Surface energy, mean nearest-neighbour distance and work function across films with (10-10) faces

Below are surface energy, mean nearest-neighbour distance and work function of 6 films with (10-10) faces. All values come from r2SCAN+D3(BJ)-ATM calculations in the unnamed plane-wave code.

```
crystal          crystal structure    film  surface energy (J/m²)  mean nearest-neighbour distance (Å)  work function (eV)
Ru2B3(10-10)              P6_3/mmc   5.0 Å                    2.9                               1.9716                5.05
Ir3W(10-10)               P6_3/mmc   4.8 Å                    3.4                               2.6284                5.01
MoN(10-10)                P6_3/mmc   7.4 Å                    2.6                               2.1106                4.77
Al3Pt2(10-10)                P-3m1   3.6 Å                    2.3                               2.4565                4.62
CuPd3Sn4(10-10)              P-3m1   3.6 Å                    1.1                               2.5645                4.53
NbS(10-10)               NiAs type  16.9 Å                    1.1                               2.4573                4.07
```

Ru2B3(10-10) has the largest work function in the table, 5.05 eV. The smallest work function, 4.07 eV, belongs to NbS(10-10). Where the surface energy is higher, the work function is mostly larger as well. An exception: the surface energy of Ir3W(10-10) is higher than that of Ru2B3(10-10) (3.4 J/m² against 2.9 J/m²), whereas its work function is smaller (5.01 eV against 5.05 eV).